### Overview of band gap and effective electron mass in crystals that contain zinc

For this table we calculated the band gap and effective electron mass of 6 crystals that contain zinc, using PBE as implemented in FLEUR MaX-R8.1. The geometries going into these calculations come from a prior relaxation with r2SCAN.

| crystal | structure | band gap (eV) | electron mass (mₑ) |
|---|---|---|---|
| ZnGeO2 | Cmmm | 0.55 | 0.326 |
| ZnTe | zinc blende | 1.23 | 0.085 |
| ZnIn4CdO8 | F-43m | 1.16 | 0.174 |
| Ca2ZnAs2 | I4/mmm | 0.33 | 0.688 |
| Zn2SnO4 | Pbam | 1.39 | 0.179 |
| MgZnSe2 | R-3m | 0.34 | 0.217 |

As a rule of thumb for this set, the larger the band gap, the smaller the effective electron mass, with some exceptions. The trend does not hold for ZnGeO2 and MgZnSe2. ZnGeO2 has a larger band gap than MgZnSe2 (0.55 eV and 0.34 eV). Its effective electron mass of 0.326 mₑ is still larger than the 0.217 mₑ of MgZnSe2. Keep in mind that PBE tends to give band gaps below the measured values.